Listed in this table are 17 crystals of space group P31m, together with their Young's modulus, band gap and lattice parameter a. All values were calculated with r2SCAN using VASP 6.6.1.

| crystal | Young's modulus (GPa) | band gap (eV) | a (Å) |
|---|---|---|---|
| Hg6TeS5 | 38.77 | 0.00 | 7.3970 |
| CdHg5Se6 | 36.84 | 0.00 | 7.5717 |
| In6AsN5 | 127.96 | 0.00 | 6.3543 |
| GaIn5As6 | 78.89 | 0.18 | 7.3725 |
| GaIn5N6 | 166.99 | 0.30 | 6.0445 |
| Si6Ge5C | 177.00 | 0.36 | 6.5063 |
| Al2GaIn3Sb6 | 67.93 | 0.48 | 7.7595 |
| AlIn5N6 | 172.97 | 0.62 | 6.0127 |
| Cd5HgSe6 | 39.85 | 0.77 | 7.5312 |
| ScIn5N6 | 142.75 | 0.99 | 6.1387 |
| Al6As5N | 127.43 | 1.28 | 6.6578 |
| Cd6TeS5 | 44.41 | 1.39 | 7.3456 |
| Ga6AsN5 | 232.98 | 1.40 | 5.7555 |
| Al2GaAg3S6 | 82.78 | 1.88 | 6.1176 |
| AlIn2Si3C3N3 | 300.04 | 2.66 | 5.5478 |
| Al2InSi3C3N3 | 342.57 | 3.37 | 5.4488 |
| Al6AsN5 | 263.04 | 3.48 | 5.6340 |

Of the crystals in the table, Al2InSi3C3N3 has the highest Young's modulus, at 342.57 GPa, and CdHg5Se6 the lowest, at 36.84 GPa. As a rule, the lattice parameter a and the Young's modulus move in opposite directions in this table, although individual crystals may depart from this. An exception is found in Si6Ge5C and Al2GaAg3S6. The lattice parameter a of Si6Ge5C is larger (6.5063 Å against 6.1176 Å), but its Young's modulus, at 177.00 GPa, is higher than that of Al2GaAg3S6, at 82.78 GPa.